Crystals that contain lithium: volume per atom, elastic constant C44 and bulk modulus

We calculated the volume per atom, elastic constant C44 and bulk modulus of 17 crystals that contain lithium. The method was PBEsol, and the program was CP2K.

| crystal | volume per atom (Å³) | C44 (GPa) | bulk modulus (GPa) |
|---|---|---|---|
| LiZnN (half-Heusler) | 9.64 | 73.49 | 124.29 |
| LiBF4 (P-43m) | 10.12 | 14.40 | 39.99 |
| LiAlF4 (P-43m) | 12.07 | 27.93 | 40.04 |
| LiGaF4 (P-43m) | 12.83 | 27.23 | 42.81 |
| LiPd2Ge (Heusler) | 13.70 | 75.14 | 136.49 |
| LiZn (CsCl type) | 13.96 | 51.27 | 40.50 |
| LiPd2Sn (Heusler) | 15.86 | 56.34 | 116.03 |
| LiZnAs (half-Heusler) | 17.25 | 47.47 | 58.92 |
| LiCdPdSn (F-43m) | 17.73 | 51.57 | 80.37 |
| LiCdPtSn (F-43m) | 17.74 | 53.62 | 94.09 |
| LiYS2 (R-3m) | 19.74 | 25.72 | 51.95 |
| LiHf2 (I4/mmm) | 20.82 | 40.69 | 45.88 |
| LiPb (P4/mmm) | 22.68 | 16.13 | 34.32 |
| LiSbSe2 (I4_1/amd) | 23.18 | 21.40 | 48.27 |
| LiBi (P4/mmm) | 23.91 | 9.94 | 37.80 |
| CsLiSe (P4/nmm) | 28.91 | 10.73 | 19.22 |
| LiZnPTe4 (I-4) | 30.63 | 16.03 | 22.29 |

Of all crystals here, LiPd2Ge has the highest elastic constant C44. Its value is 75.14 GPa. The lowest elastic constant C44 belongs to LiBi, with 9.94 GPa. The table shows a trend. When the bulk modulus is higher, the elastic constant C44 is mostly higher too. LiZn and LiYS2 are a counterexample. With 51.95 GPa against 40.50 GPa, LiYS2 has the higher bulk modulus. But its elastic constant C44 is lower: 25.72 GPa, against 51.27 GPa for LiZn. Group the crystals that contain palladium. There are 3 of them, with a mean elastic constant C44 of 61.02 GPa. The others average 31.15 GPa. The bulk modulus is almost equal for LiBF4 (39.99 GPa) and LiZn (40.50 GPa). The elastic constant C44 is not: 14.40 GPa for LiBF4, 51.27 GPa for LiZn.